### Calculated volume per atom and formation energy for crystals that contain nickel

Below are 7 crystals that contain nickel. For each, the volume per atom and formation energy are given. The values come from PBE calculations in VASP 6.6.1.

| crystal | volume per atom (Å³) | formation energy (eV/atom) |
|---|---|---|
| SrCaZn5Ni5 (Cmm2) | 16.0 | −0.24 |
| PrNi2Sn3 (Cmcm) | 21.5 | −0.28 |
| Cs2NiSb2 (Cmcm) | 38.7 | −0.35 |
| Nd4Ga12Ni (Im-3m) | 19.8 | −0.57 |
| PrNi2As2 (P4/nmm) | 17.0 | −0.83 |
| TbTmNiSb2 (P6_3mc) | 23.9 | −0.96 |
| Na2NiO2 (Immm) | 12.7 | −1.20 |

In this table the formation energy and the volume per atom show no clear relation. The volume per atom is largest for Cs2NiSb2, 38.7 Å³, and smallest for Na2NiO2, 12.7 Å³.